For 11 crystals that contain oxygen, the band gap, density and mean nearest-neighbour distance were calculated with VASP 6.6.1 at the vdW-DF-cx+U level and are given in the table.

```
crystal          band gap (eV)  density (g/cm³)  mean nearest-neighbour distance (Å)
CaCO3 (R-3c)              5.07            2.707                                 1.51
MgCO3 (R-3c)              5.03            2.995                                 1.46
ZrMo2O8 (P-3m1)           3.34            3.810                                 1.78
MgZnO2 (Cmmm)             2.42            4.163                                 1.94
ZrWMoO8 (P3m1)            3.34            4.632                                 1.80
VO2 (fluorite)            0.00            5.152                                 2.06
ZrW2O8 (P-3m1)            3.42            5.457                                 1.81
ZrO2 (fluorite)           3.35            6.246                                 2.20
ZnCdO2 (R3m)              0.22            6.530                                 1.97
CeO2 (fluorite)           2.31            7.039                                 2.36
HfO2 (fluorite)           3.79           10.963                                 2.18
```

There is a tendency for the density to be higher in crystals whose mean nearest-neighbour distance is larger. This does not hold for CaCO3 and MgCO3: CaCO3 has the larger mean nearest-neighbour distance of the two, 1.51 Å compared with 1.46 Å, while its density of 2.707 g/cm³ is lower than the 2.995 g/cm³ of MgCO3. ZrO2 and HfO2 have nearly the same mean nearest-neighbour distance (2.20 Å and 2.18 Å) but clearly different densities (6.246 g/cm³ and 10.963 g/cm³). The highest density in the table is that of HfO2, 10.963 g/cm³, and the lowest is that of CaCO3, 2.707 g/cm³.